# Crystals of space group R3m: density, maximum zone-centre phonon frequency without LO shift, volume per atom and formation energy

What follows is a table of 16 crystals of space group R3m. For each, the density, maximum zone-centre phonon frequency without LO shift, volume per atom and formation energy come from calculations with SevenNet-l3i5, carried out in SevenNet.

| crystal | density (g/cm³) | max. phonon at Γ, no LO shift (cm⁻¹) | volume per atom (Å³) | formation energy (eV/atom) |
|---|---|---|---|---|
| Mg2ZnCuO4 | 5.13 | 564.10 | 9.77 | -1.74 |
| Ti4VCN4 | 5.39 | 605.04 | 9.56 | -1.44 |
| AlCdAuO4 | 7.42 | 634.59 | 12.80 | -1.19 |
| Cs2PtI3Cl3 | 4.41 | 280.02 | 39.62 | -1.11 |
| GaCuO2 | 5.54 | 564.38 | 12.39 | -1.05 |
| Al2GaB2N5 | 3.98 | 1103.56 | 8.98 | -0.81 |
| Zn5Pb2SeS6 | 4.99 | 303.32 | 24.06 | -0.64 |
| VMo2Si2N5 | 6.87 | 851.82 | 8.92 | -0.47 |
| Re3MoTe4S4 | 7.99 | 410.75 | 22.39 | -0.47 |
| Al2GaInP4 | 3.41 | 417.19 | 22.05 | -0.47 |
| AlNiPtIr | 14.07 | 379.58 | 13.96 | -0.31 |
| MgRhP2 | 3.80 | 348.45 | 20.67 | -0.18 |
| LiFe6Ge3Sn | 7.46 | 440.69 | 13.73 | -0.16 |
| BeGeAs2 | 4.71 | 516.83 | 20.40 | -0.15 |
| ZnGeN2 | 5.78 | 755.06 | 11.92 | -0.06 |
| GePb2C | 7.89 | 399.25 | 26.24 | 0.98 |

- As a rule of thumb, the maximum zone-centre phonon frequency without LO shift runs against the volume per atom here. A crystal whose volume per atom is larger mostly has a maximum zone-centre phonon frequency without LO shift that is lower.
- Compare AlCdAuO4 and Mg2ZnCuO4: the volume per atom is larger for AlCdAuO4 (12.80 Å³, against 9.77 Å³), while the maximum zone-centre phonon frequency without LO shift is higher (634.59 cm⁻¹, against 564.10 cm⁻¹).
- The highest maximum zone-centre phonon frequency without LO shift belongs to Al2GaB2N5 (1103.56 cm⁻¹), while Cs2PtI3Cl3 has the lowest (280.02 cm⁻¹).